## Calculated maximum atomic spin moments for crystals of three elements

We used GPAW with PBE+U to calculate the maximum atomic spin moments of 15 crystals of three elements, and the table summarizes what came out. The crystal structures had been relaxed beforehand with PBEsol. The mean atomic mass is not a result of the calculations but follows directly from the formula.

| crystal | structure | max. spin moment of an atom (μB) | mean atomic mass (u) |
|---|---|---|---|
| TiVO4 | P-42_1m | 0.998 | 27.13 |
| MnSeO4 | Cmcm | 4.526 | 32.98 |
| Mn2ZnO4 | I4_1/amd | 3.785 | 34.18 |
| NbVO4 | I-4m2 | 1.847 | 34.64 |
| NbVO4 | I4_1md | 1.790 | 34.64 |
| MnGeO3 | R-3 | 4.498 | 35.11 |
| NbFeO4 | I-4m2 | 4.154 | 35.46 |
| Ga2Cu4O7 | P6_3/mmc | 0.598 | 38.89 |
| ZnCoO2 | Cm | 2.532 | 39.08 |
| RbMnF3 | cubic perovskite | 4.544 | 39.48 |
| ZnCuO2 | P-4m2 | 0.583 | 40.23 |
| InCuF4 | R-3m | 0.000 | 42.39 |
| Fe4Se3F5 | Cmcm | 3.588 | 46.27 |
| HfVO4 | I-4m2 | 1.157 | 48.90 |
| BiFeO3 | P4mm | 4.098 | 62.56 |

RbMnF3 stands out with the largest maximum atomic spin moment, 4.544 μB, whereas the smallest value, 0.000 μB, is found for InCuF4. Within this table, the maximum atomic spin moment and the mean atomic mass show no clear relation to each other. Although the maximum atomic spin moment is almost identical for NbFeO4 (4.154 μB) and BiFeO3 (4.098 μB), the mean atomic mass is 35.46 u for the former and 62.56 u for the latter. The mean maximum atomic spin moment is 0.394 μB among the 3 crystals that contain copper and 3.126 μB among those that do not.